Listed here are 6 crystals with the fcc structure with their lattice parameter a, Fermi velocity, density of states near the Fermi level and density. The values were calculated with BLYP, using SIESTA.

| crystal | a (Å) | mean Fermi velocity (×10⁵ m/s) | DOS within 0.2 eV of the Fermi level (states/eV per atom) | density (g/cm³) |
|---|---|---|---|---|
| Cu | 3.67 | 11.5 | 0.29 | 8.51 |
| Ta | 4.25 | 5.6 | 1.26 | 15.63 |
| Ca | 5.50 | 3.7 | 1.23 | 1.60 |
| Ru | 3.88 | 6.3 | 1.23 | 11.53 |
| Ti | 4.14 | 3.4 | 1.80 | 4.47 |
| Rh | 3.91 | 5.4 | 1.54 | 11.45 |

- Of the crystals listed, Ti has the highest density of states near the Fermi level, at 1.80 states/eV per atom, and Cu the lowest, at 0.29 states/eV per atom.
- As a rule, though not without exceptions, the crystals whose Fermi velocity is higher have the lower density of states near the Fermi level.
- One exception is Ta: its Fermi velocity of 5.6 ×10⁵ m/s is higher than the 3.7 ×10⁵ m/s of Ca, but its density of states near the Fermi level, 1.26 states/eV per atom, is higher than that of Ca, 1.23 states/eV per atom.

As a rule, BLYP gives slightly larger volumes than those measured, and hence slightly lower densities.